## Calculated effective electron mass, effective hole mass and minimum direct gap for crystals that contain lead

The table lists effective electron mass, effective hole mass and minimum direct gap for 13 crystals that contain lead. All values were calculated with WC in GPAW 26.7.0. Structure relaxation used a different method: PBEsol.

| crystal | electron mass (mₑ) | hole mass (mₑ) | minimum direct gap (eV) |
|---|---|---|---|
| ZnPbTeSe (P3m1) | 0.4 | 0.3 | 0.9 |
| CdPbTeSe (P3m1) | 0.3 | 0.4 | 1.0 |
| MgPbTeSe (P3m1) | 0.4 | 0.4 | 1.3 |
| Zn2Pb2SeS3 (P3m1) | 0.4 | 0.5 | 1.4 |
| CaHf2PbO6 (P4/mmm) | 0.6 | 0.5 | 3.4 |
| ZnPb2Se3 (P3m1) | 0.4 | 0.5 | 1.2 |
| VPb2AsO6 (Amm2) | 2.1 | 0.6 | 1.4 |
| TiSnPb2O6 (P4mm) | 0.8 | 0.7 | 2.1 |
| VPb2BiO6 (Amm2) | 0.7 | 0.8 | 1.2 |
| LaTa3Pb3O12 (R3m) | 0.7 | 0.9 | 2.9 |
| Si2SnPbO8 (Imm2) | 0.2 | 1.5 | 1.0 |
| Li4Ti2SiPbO10 (P-4m2) | 2.0 | 1.6 | 2.0 |
| HfSiGePbO8 (Imm2) | 0.2 | 1.6 | 0.8 |

Sorting by minimum direct gap roughly sorts by effective electron mass too. The crystals with a larger minimum direct gap mostly show a larger effective electron mass. CaHf2PbO6 and VPb2AsO6 form an exception. CaHf2PbO6 has a larger minimum direct gap (3.4 eV against 1.4 eV). Its effective electron mass is smaller all the same (0.6 mₑ against 2.1 mₑ). At the top of the minimum direct gap range is CaHf2PbO6, with 3.4 eV. At the bottom is HfSiGePbO8, with 0.8 eV.